**Table of band gap and electron affinity for films with (11-20) faces**

For 11 films with (11-20) faces, the band gap and electron affinity were calculated with PBE+D4 in VASP 6.6.1 and are given in the table. The geometries come from a prior relaxation with PBE.

| crystal | crystal structure | film | band gap (eV) | electron affinity (eV) |
|---|---|---|---|---|
| Zn2CdHgS4(11-20) | P3m1 | 10.0 Å | 1.487 | 4.388 |
| CdS(11-20) | wurtzite | 8.4 Å | 1.847 | 4.282 |
| LiAlS2(11-20) | R3m | 3.8 Å | 3.540 | 2.899 |
| In4BiSbP2(11-20) | – | 9 Å, Bi at the surface | 0.798 | 3.803 |
| Zn3Se2S(11-20) | P3m1 | 8.0 Å | 2.017 | 3.814 |
| Cd2SeS(11-20) | R-3m | 7.9 Å | 0.268 | 4.906 |
| K2BrCl(11-20) | R-3m | 9.2 Å | 3.995 | 1.668 |
| In2TeC(11-20) | R3m | 8.0 Å | 0.641 | 4.209 |
| GaInSbAs(11-20) | P3m1 | 4.4 Å | 1.552 | 3.641 |
| Al5As3P2(11-20) | R3m | 6.0 Å | 0.357 | 5.061 |
| CsMgCl3(11-20) | P6_3/mmc | 14.9 Å | 4.693 | 2.081 |

Of all entries, Al5As3P2(11-20) has the largest electron affinity, at 5.061 eV, and K2BrCl(11-20) the smallest, at 1.668 eV. On the whole, as band gap rises, electron affinity falls, with some departures. CdS(11-20) goes against this: its band gap is larger than that of In4BiSbP2(11-20) (1.847 eV against 0.798 eV), yet its electron affinity is larger (4.282 eV against 3.803 eV). The mean electron affinity is 4.525 eV among the 3 crystals that contain cadmium and 3.397 eV among the rest.